## Summary: elastic constant C33 and maximum zone-centre phonon frequency without LO shift of crystals of space group R-3m

For 9 crystals of space group R-3m I computed the elastic constant C33 and maximum zone-centre phonon frequency without LO shift with MACE-MPA-0 in MACE 0.3.16. The table gives the results.

| crystal | C33 (GPa) | max. phonon at Γ, no LO shift (cm⁻¹) |
|---|---|---|
| Hf5C4N | 514.62 | 668.83 |
| ErNbC2 | 385.70 | 563.50 |
| Ni3Pd4 | 290.39 | 260.97 |
| ThB2C | 286.10 | 1302.09 |
| Ni4CuPdSn2 | 263.78 | 201.68 |
| Ca8ZnCdO10 | 214.51 | 516.76 |
| Mg2ZnAu3 | 138.65 | 251.22 |
| La2GaAgAu4 | 102.73 | 111.13 |
| RbBiSe2 | 52.96 | 169.90 |

At the top of the range in elastic constant C33 is Hf5C4N with 514.62 GPa, at the bottom RbBiSe2 with 52.96 GPa. As a tendency, I see a higher elastic constant C33 in the crystals whose maximum zone-centre phonon frequency without LO shift is higher. One exception is ThB2C: its maximum zone-centre phonon frequency without LO shift is higher than that of ErNbC2 (1302.09 cm⁻¹ against 563.50 cm⁻¹), yet its elastic constant C33 is lower (286.10 GPa against 385.70 GPa). The 3 crystals that contain carbon have a mean elastic constant C33 of 395.47 GPa, the others one of 177.17 GPa.